Table of density and lattice parameter a for crystals of space group P-31m that contain oxygen

Calculations with SevenNet-l3i5 in SevenNet yield the density and lattice parameter a of 10 crystals of space group P-31m that contain oxygen, which the table collects. Only the mean atomic mass comes from the formula. It is not an outcome of the calculations.

\begin{tabular}{lrrr}
\hline
crystal & density (g/cm³) & mean atomic mass (u) & a (Å) \\
\hline
AlInCu2O4 & 5.7 & 41.6 & 5.39 \\
PbAs2O6 & 6.3 & 50.3 & 4.98 \\
CoAs2O6 & 5.4 & 33.9 & 4.86 \\
Y6O & 4.8 & 78.5 & 6.14 \\
Ti6O & 4.7 & 43.3 & 5.11 \\
SrPbSb4O12 & 5.9 & 54.1 & 5.37 \\
AlGaCu2O4 & 5.6 & 36.0 & 5.10 \\
MgPbSb4O12 & 6.1 & 50.6 & 5.31 \\
PbSb2O6 & 6.6 & 60.7 & 5.38 \\
CaPbSb4O12 & 5.9 & 51.5 & 5.35 \\
\hline
\end{tabular}

The largest lattice parameter a in the table belongs to Y6O, the smallest lattice parameter a to CoAs2O6. In most cases, where the lattice parameter a is larger, the mean atomic mass is higher too. AlInCu2O4 and MgPbSb4O12 go against this tendency: AlInCu2O4 has the larger lattice parameter a of the two (5.39 Å against 5.31 Å), yet its mean atomic mass, 41.6 u, is lower than that of MgPbSb4O12, 50.6 u.